Calculated shear modulus, longitudinal speed of sound, transverse speed of sound and minimum optical phonon frequency of crystals that contain silicon

For 13 crystals that contain silicon, the table gives the shear modulus, longitudinal speed of sound, transverse speed of sound and minimum optical phonon frequency. These are calculated values, obtained with PBEsol in GPAW.

```
crystal            shear modulus (GPa)  longitudinal speed of sound (km/s)  transverse speed of sound (km/s)  min. optical phonon at Γ (cm⁻¹)
ZnSiAs2 (I-42d)                   44.3                               5.340                              3.06                            72.00
Si7Ge (P-43m)                     59.7                               7.893                              4.67                           109.85
Si3Sn5 (P-43m)                    31.4                               4.453                              2.53                            48.76
SiGe11 (Cm)                       49.7                               5.212                              3.14                            56.80
SiGe2 (C2/m)                      53.6                               5.835                              3.50                            82.17
RuSi (P2_13)                     109.7                               6.738                              3.64                           161.55
BaSi2 (P-3m1)                     37.8                               4.972                              2.95                           142.93
WSiAs (P4/nmm)                    84.8                               5.361                              2.85                           114.98
CoSi (P2_13)                     126.2                               7.780                              4.32                           201.22
Si2Ge3Sn (Cm)                     46.6                               5.364                              3.18                            60.81
HfSiSe (P4/nmm)                   86.7                               5.203                              3.11                            90.74
Ti2Pt2SiGe (R3m)                  68.6                               5.264                              2.68                            89.61
VWSi2Ge2 (P4/mmm)                154.0                               6.719                              4.20                           157.60
```

The minimum optical phonon frequency is highest for CoSi, at 201.22 cm⁻¹, and lowest for Si3Sn5, at 48.76 cm⁻¹. On the whole, the minimum optical phonon frequency is higher where the shear modulus is higher, although this is a tendency and not a strict rule. One exception: SiGe2 has a higher shear modulus than BaSi2 (53.6 GPa against 37.8 GPa), while its minimum optical phonon frequency is lower (82.17 cm⁻¹ against 142.93 cm⁻¹).